Here we collect 10 crystals that contain titanium together with their density of states near the Fermi level, net spin moment per atom and degree of spin polarisation near the Fermi level. Every value was calculated with PBEsol, using SIESTA 5.4.2. The crystal structures used here had been relaxed beforehand with LDA.

| crystal | structure | DOS within 0.2 eV of the Fermi level (states/eV per atom) | net moment per atom (μB) | degree of spin polarisation (%) |
|---|---|---|---|---|
| HfTiVO6 | P3m1 | 0.3 | 0.111 | 100.00 |
| HfTiNbO6 | P3m1 | 0.4 | 0.106 | 94.20 |
| TiIn2CoO6 | P-6m2 | 0.3 | 0.122 | 61.62 |
| Ti2Sn2Pb3C3 | R3m | 0.6 | 0.224 | 18.17 |
| TiIn2FeO6 | P-6m2 | 0.3 | 0.460 | 33.78 |
| TiCrIn2O6 | P-6m2 | 0.2 | 0.323 | 31.90 |
| TiNbO4 | P-4m2 | 0.7 | 0.148 | 81.56 |
| TiVO4 | Cmmm | 0.4 | 0.166 | 97.05 |
| TiFeNi4Pt2 | Pmmm | 0.6 | 0.626 | 41.35 |
| TiMnIn2O6 | P-6m2 | 0.3 | 0.359 | 12.41 |

Of all the crystals in the table, TiFeNi4Pt2 has the largest net spin moment per atom, 0.626 μB, and HfTiNbO6 the smallest, 0.106 μB. On the whole, the net spin moment per atom is smaller where the degree of spin polarisation near the Fermi level is higher, although this is a tendency and not a strict rule. TiFeNi4Pt2 and Ti2Sn2Pb3C3 go against the tendency. Although the degree of spin polarisation near the Fermi level of TiFeNi4Pt2 is higher (41.35 % versus 18.17 %), its net spin moment per atom is larger than that of Ti2Sn2Pb3C3 (0.626 μB versus 0.224 μB). The same kind of exception appears with TiVO4 and TiIn2CoO6. Here TiVO4 is the one with the higher degree of spin polarisation near the Fermi level, 97.05 % as opposed to 61.62 %, yet the net spin moment per atom of TiVO4, 0.166 μB, is larger than the 0.122 μB found for TiIn2CoO6.